We consider 16 point defects in crystals that contain sulfur. Their maximum gap near the Fermi level, change in volume per atom and distance to the site's neighbours, given in the table, are results of LDA calculations carried out in SIESTA.

| crystal | crystal structure | defect | max. gap near the Fermi level (eV) | change in volume (%) | mean distance to neighbours (Å) |
|---|---|---|---|---|---|
| BiSBr | Pnma | 25% Pb | 1.3 | −1.173 | 2.884 |
| ZnS | P6_3mc | 4.17% F | 1.4 | −0.653 | 2.177 |
| NbCu3S4 | P-43m | 6.25% P | 1.5 | 0.228 | 2.314 |
| CuBiSCl2 | Cmcm | 16.7% Zn | 0.5 | 1.554 | 2.332 |
| CdHgS2 | R3m | Ga-doped, cell of 28 atoms | 0.2 | −0.257 | 2.328 |
| Pb4Se3S | Pmm2 | 16.7% I | 0.2 | 3.673 | 3.170 |
| MgZn2CdS4 | Amm2 | In-doped, cell of 32 atoms | 1.6 | 1.767 | 2.613 |
| WS2 | P6_3/mmc | Mo-doped, +2.4% biaxial strain in the (0001) plane, cell of 24 atoms | 0.5 | 0.006 | 2.418 |
| Zn3TeSeS | P3m1 | I-doped, cell of 24 atoms | 0.4 | 4.162 | 2.785 |
| CdS | zinc blende | Se-doped, cell of 32 atoms | 1.1 | 0.785 | 2.584 |
| ReSeS | P-1 | 25% Cl | 0.8 | 1.164 | 2.559 |
| In2S3 | R-3c | 25% Cd | 0.7 | −0.276 | 2.640 |
| Zn3CdSe2S2 | P3m1 | 8.33% In | 0.6 | 2.968 | 2.603 |
| Zn3HgSe2S2 | Amm2 | 12.5% Sb | 0.6 | 2.135 | 2.581 |
| W2TeSe2S | P3m1 | As-doped, cell of 24 atoms | 0.4 | −0.671 | 2.561 |
| LiHS | Pmc2_1 | 25% Mn | 0.2 | −7.508 | 2.335 |

For these crystals, knowing the change in volume per atom tells us little about the maximum gap near the Fermi level.